Table of electron affinity, band gap and ionisation energy for films with (010) faces

The calculations used PBEsol as implemented in SIESTA 5.4.2. They were carried out for 17 films with (010) faces. The table gives the resulting electron affinity, band gap and ionisation energy. Before these calculations, all structures were relaxed with PBE.

| crystal | crystal structure | film | electron affinity (eV) | band gap (eV) | ionisation energy (eV) |
|---|---|---|---|---|---|
| CaF2(010) | Pnma | 3.6 Å | 1.02 | 8.00 | 9.03 |
| Ca4TeCI2(010) | C2/m | 8.3 Å | 1.65 | 1.20 | 2.85 |
| Li2ZrO3(010) | C2/c | 13.6 Å | 2.54 | 2.79 | 5.33 |
| AlBN2(010) | Cm | 8.2 Å | 2.72 | 2.06 | 4.78 |
| ZrHfO4(010) | Pc | 5.3 Å | 3.28 | 3.82 | 7.10 |
| YTaO4(010) | C2/c | 11.1 Å | 3.38 | 3.59 | 6.97 |
| SiGe(010) | Imm2 | 11.9 Å, H-capped | 3.38 | 1.05 | 4.42 |
| YInB2N4(010) | Cm | 4.3 Å | 3.43 | 0.61 | 4.04 |
| Al3InSb2P2(010) | Cm | 4.2 Å | 3.55 | 1.75 | 5.29 |
| ZrTiO4(010) | P2_12_12 | 10.3 Å | 3.73 | 2.87 | 6.60 |
| AlIn4SbP4(010) | Cm | 8.4 Å | 3.83 | 1.27 | 5.09 |
| Ge2BiSbTe5(010) | Cm | 6.2 Å | 3.86 | 0.82 | 4.68 |
| AlGa5P6(010) | Cm | 17.5 Å | 4.20 | 1.03 | 5.23 |
| ZrTiS4(010) | P2_1/m | 3.7 Å | 4.80 | 1.36 | 6.16 |
| Ge2SiN4(010) | P2_1/m | 6.1 Å | 4.82 | 1.26 | 6.08 |
| SiGeO4(010) | P2_1/c | 6.6 Å | 5.67 | 2.73 | 8.40 |
| HfSiO4(010) | Cmmm | 9.8 Å | 5.82 | 0.99 | 6.81 |

The ionisation energy and the band gap tend to rise together. This holds for most, though not necessarily all, entries. Compare HfSiO4(010) with AlBN2(010). HfSiO4(010) has the higher ionisation energy of the two, 6.81 eV against 4.78 eV. Its band gap is still smaller, 0.99 eV against 2.06 eV. This pair is an exception. The highest ionisation energy in the table belongs to CaF2(010), with 9.03 eV. The lowest belongs to Ca4TeCI2(010), with 2.85 eV. Split the table into the 6 crystals that contain oxygen and the others. The mean ionisation energy is 6.87 eV in the first group. It is 5.24 eV in the second.